# Computed volumes per atom of crystals of space group Imm2

The table below lists the volumes per atom of 7 crystals of space group Imm2, calculated with PBEsol in GPAW 26.7.0. The mean atomic mass listed was obtained from the formula of each crystal.

```
crystal,volume per atom (Å³),mean atomic mass (u)
Ti2TaAl8W,15.48,56
AlIn4As5,26.92,86
Al2GaIn2As5,24.85,73
Si5Sn,22.10,43
Al5Sb4P,27.13,65
SnPb2TeSe2,29.23,136
CoNiCu,10.76,60
```

The volume per atom ranged from 10.76 Å³ for CoNiCu to 29.23 Å³ for SnPb2TeSe2. Crystals with a higher mean atomic mass generally had a larger volume per atom as well. Against the tendency, CoNiCu shows a higher mean atomic mass than Si5Sn (60 u vs. 43 u), while its volume per atom is smaller (10.76 Å³ vs. 22.10 Å³).